## Table of basal-plane Drude plasma energy and mean nearest-neighbour distance for crystals that contain indium

The table lists the basal-plane Drude plasma energy and mean nearest-neighbour distance of 7 crystals that contain indium, as calculated with PBEsol in VASP. No calculation is involved in the mean atomic mass, which is fixed by the formula.

```
crystal           basal-plane Drude plasma energy (eV)  mean atomic mass (u)  mean nearest-neighbour distance (Å)
AlIn (P4/mmm)                                    11.40                 70.90                                3.017
In2Ni3Cu (P-6m2)                                  3.71                 78.21                                2.507
InCu2 (P6/mmm)                                    7.61                 80.64                                2.571
InCuAg2 (I-4m2)                                   8.77                 98.53                                2.847
BaMgIn3 (I-4m2)                                   4.25                101.22                                3.039
InAuPtSn (P3m1)                                   7.87                156.40                                2.725
InBi (P4/nmm)                                     4.37                161.90                                3.113
```

The basal-plane Drude plasma energy and the mean atomic mass do not appear to be related in any clear way here. The highest basal-plane Drude plasma energy in the table is found for AlIn (11.40 eV), the lowest for In2Ni3Cu (3.71 eV).